### Crystals that contain thallium, computed formation energy, volume per atom, density and band gap

This table holds formation energy, volume per atom, density and band gap for 6 crystals that contain thallium, all calculated in the unnamed code at the HSE06 level.

| crystal | formation energy (eV/atom) | volume per atom (Å³) | density (g/cm³) | band gap (eV) |
|---|---|---|---|---|
| Tl4Bi3Sb (I4/mmm) | 0.039 | 31.085 | 10.46 | 0.00 |
| TlCu2BSe4 (I-4) | -0.258 | 21.218 | 6.44 | 1.02 |
| AlTlCu2SeS3 (P1) | -0.620 | 21.246 | 5.21 | 1.18 |
| Ba2TlRuO6 (Fm-3m) | -1.711 | 14.305 | 7.85 | 1.45 |
| NbTlO4 (P2/c) | -1.873 | 12.696 | 7.88 | 3.62 |
| Cs4TlCl5 (I4) | -1.888 | 41.966 | 3.61 | 5.28 |

Switching the sort key from band gap to formation energy reverses the whole sequence. Formation energy is highest for Tl4Bi3Sb, at 0.039 eV/atom, and lowest for Cs4TlCl5, at -1.888 eV/atom.